Minimum direct gap and effective hole mass across a set of crystals that contain cadmium

This section looks at 7 crystals that contain cadmium. For each of them, the minimum direct gap and effective hole mass were calculated with LDA, using GPAW 26.7.0. For the relaxation of the crystal structures, rev-vdW-DF2 was used, a different method from the one behind these values. Calculations like these do not show whether all of these crystals can actually be made, and some of them exist only on paper.

```json
[
  {"crystal": "CdPbSe2", "structure": "P3m1", "minimum direct gap (eV)": 0.9, "hole mass (mₑ)": 0.7},
  {"crystal": "Mg2CdSnO4", "structure": "Pm", "minimum direct gap (eV)": 1.0, "hole mass (mₑ)": 0.5},
  {"crystal": "CdSn3O4", "structure": "P4mm", "minimum direct gap (eV)": 1.2, "hole mass (mₑ)": 0.9},
  {"crystal": "CdSnP2S6", "structure": "R-3", "minimum direct gap (eV)": 1.4, "hole mass (mₑ)": 1.1},
  {"crystal": "CdPb3O4", "structure": "P4mm", "minimum direct gap (eV)": 1.5, "hole mass (mₑ)": 0.9},
  {"crystal": "CdSnI3Br", "structure": "Cm", "minimum direct gap (eV)": 2.1, "hole mass (mₑ)": 0.9},
  {"crystal": "CdSnF4", "structure": "R-3m", "minimum direct gap (eV)": 3.1, "hole mass (mₑ)": 2.7}
]
```

Crystals with a larger effective hole mass mostly have a larger minimum direct gap as well, although this is a tendency and not a strict rule. An exception is CdSnP2S6: its effective hole mass is larger than that of CdSnI3Br (1.1 mₑ against 0.9 mₑ), yet its minimum direct gap is smaller (1.4 eV against 2.1 eV). Of the crystals in the table, CdSnF4 has the largest effective hole mass, at 2.7 mₑ, and Mg2CdSnO4 has the smallest effective hole mass, at 0.5 mₑ.